**Computed density, maximum zone-centre phonon frequency without LO shift and lattice parameter a across crystals of space group Pmm2**

Below are 6 crystals of space group Pmm2 with their density, maximum zone-centre phonon frequency without LO shift and lattice parameter a, as calculated using LAMMPS 22 Jul 2025 with Tersoff. The column for mean atomic mass follows from each formula and is not an output of the calculations.

| crystal | mean atomic mass (u) | density (g/cm³) | max. phonon at Γ, no LO shift (cm⁻¹) | a (Å) |
|---|---|---|---|---|
| SiGe7 | 67.1 | 4.998 | 423.7 | 3.9799 |
| Si3Ge5 | 55.9 | 4.299 | 496.1 | 3.9392 |
| SiGe | 50.4 | 3.930 | 503.2 | 3.9197 |
| Si5Ge3 | 44.8 | 3.550 | 510.4 | 3.9003 |
| Si7Ge | 33.7 | 2.748 | 531.1 | 3.8615 |
| Si11Ge | 31.8 | 2.610 | 533.1 | 3.8546 |

In this set, the order by maximum zone-centre phonon frequency without LO shift runs exactly counter to the order by lattice parameter a. At the top of the maximum zone-centre phonon frequency without LO shift range sits Si11Ge with 533.1 cm⁻¹. At the bottom is SiGe7 with 423.7 cm⁻¹.